### Crystals that contain aluminium: calculated elastic constant C33, shear modulus and elastic constant C12

This table gives the elastic constant C33, shear modulus and elastic constant C12 of 9 crystals that contain aluminium. Every value was computed with PBEsol using Quantum ESPRESSO 7.5.

| crystal | C33 (GPa) | shear modulus (GPa) | C12 (GPa) |
|---|---|---|---|
| Al2GeSe (I-42d) | 92.0 | 31 | 48.85 |
| Al2SbAs (R3m) | 120.6 | 33 | 37.84 |
| Al2BAs2P (I-4m2) | 167.5 | 54 | 31.16 |
| AlInHgSe4 (I-4) | 45.8 | 16 | 21.21 |
| Al5Mo (P6_322) | 285.1 | 100 | 64.69 |
| AlInP2 (R3m) | 144.7 | 38 | 50.47 |
| Al2AsP (P3m1) | 159.3 | 41 | 55.34 |
| Sc2AlGaN4 (P4/mmm) | 374.2 | 160 | 66.74 |
| AlBSbN (R3m) | 258.7 | 58 | 66.94 |

Without a single exception, the ranking by elastic constant C33 matches the ranking by shear modulus.